## Results for crystals of three elements: elastic constant C33, density and elastic constant C11

We calculated elastic constant C33, density and elastic constant C11 for 11 crystals of three elements. The runs used SevenNet-0 in SevenNet 0.13.0. Results are in the table. Mean atomic mass is included for reference. It is derived from the formula alone.

```
crystal            C33 (GPa)  density (g/cm³)  mean atomic mass (u)  C11 (GPa)
MgGa2Te4 (I-4)            34             4.82                    96       28.3
Rb2ClF (P4/mbm)           44             3.23                    56       30.9
Ga5InAs6 (R3)            103             5.11                    76       86.1
PtGeF6 (R-3m)            136             4.54                    48       16.2
TaSbO4 (I-4m2)           149             6.54                    61      266.5
VGaO3 (R-3)              257             5.39                    34      269.2
Co2Ru3Mo3 (R32)          299            10.63                    89      347.1
TaCrC2 (R-3m)            308            10.63                    64      404.2
Si3Sn2C5 (P3m1)          343             4.94                    38      326.0
CrMo2N (P6_3/mmc)        502             8.80                    64      341.6
NbMoN2 (P-6m2)           593             8.36                    54      374.7
```

Crystals with a higher density mostly have a higher elastic constant C11 as well. An exception: TaSbO4 has a higher density than Si3Sn2C5 (6.54 g/cm³, 4.94 g/cm³), but a lower elastic constant C11 (266.5 GPa, 326.0 GPa). Grouped by whether they contain molybdenum: mean elastic constant C11 is 354.5 GPa for the 3 that do and 178.4 GPa for those that do not.